### Calculated densities of states near the Fermi level for crystals of space group I4/mmm that contain oxygen

GPAW was used with PBEsol to calculate densities of states near the Fermi level. The calculations cover 10 crystals of space group I4/mmm that contain oxygen. The table below gives the results. PBE was used for an earlier relaxation of the crystal structures. The chemical formula alone gives the mean atomic mass. It is listed for reference, not as a calculated result.

```
crystal  DOS within 0.2 eV of the Fermi level (states/eV per atom)  mean atomic mass (u)
Bi2TeO2                                                      0.057                115.51
Al2SeO2                                                      0.141                 32.99
Ga2SeO2                                                      0.201                 50.08
Ag2HgO2                                                      0.283                 89.67
V2O5                                                         0.322                 25.98
Si2Sb2O                                                      0.338                 63.14
Si2Bi2O                                                      0.364                 98.03
Sr2CrO4                                                      0.393                 41.60
Sr2RhO4                                                      0.477                 48.88
Sr2IrO4                                                      0.549                 61.64
```

- The density of states near the Fermi level ranges from 0.057 states/eV per atom for Bi2TeO2 to 0.549 states/eV per atom for Sr2IrO4.
- In this table, the mean atomic mass and the density of states near the Fermi level show no clear relation.
- Consider the 3 crystals that contain strontium. Their density of states near the Fermi level averages 0.473 states/eV per atom. The remaining crystals average 0.244 states/eV per atom.